# Crystals of space group P-6m2 that contain carbon: calculated density and volume per atom

The following table gives calculated values of density and volume per atom for 11 crystals of space group P-6m2 that contain carbon. The calculations were carried out in VASP at the r2SCAN+rVV10 level. The mean atomic mass listed for each crystal follows from its formula alone and does not come from the calculations.

| crystal | density (g/cm³) | volume per atom (Å³) | mean atomic mass (u) |
|---|---|---|---|
| SiC3 | 2.14 | 12.419 | 16.0 |
| Si2GeC | 2.81 | 20.839 | 35.2 |
| GeSiC2 | 3.42 | 15.155 | 31.2 |
| GeC3 | 3.43 | 13.154 | 27.2 |
| SiGe2C | 3.75 | 20.541 | 46.3 |
| SnC3 | 4.07 | 15.800 | 38.7 |
| SiSn2C | 4.58 | 25.135 | 69.4 |
| GeSnC2 | 5.22 | 17.130 | 53.8 |
| BeAg2SiC2 | 6.02 | 12.725 | 46.1 |
| GeSn2C | 6.46 | 20.712 | 80.5 |
| GePbC2 | 7.13 | 17.684 | 76.0 |

At the upper end of the volume per atom values stands SiSn2C with 25.135 Å³, and at the lower end stands SiC3 with 12.419 Å³. As a rule, though not without exceptions, the crystals with a larger volume per atom are also those with a higher mean atomic mass. Not all crystals follow the trend, as Si2GeC and GeSnC2 show. The volume per atom is larger for Si2GeC (20.839 Å³ versus 17.130 Å³), but the mean atomic mass of Si2GeC, 35.2 u, is lower than that of GeSnC2, 53.8 u. In the results for GeSiC2 and BeAg2SiC2, the expected ordering is broken once more, as the mean atomic mass of GeSiC2, 31.2 u, is lower than the 46.1 u of BeAg2SiC2, even though GeSiC2 has the larger volume per atom, with 15.155 Å³ compared with 12.725 Å³. Averaged over the 4 crystals that contain tin, the volume per atom comes to 19.694 Å³, compared with 16.074 Å³ for the others.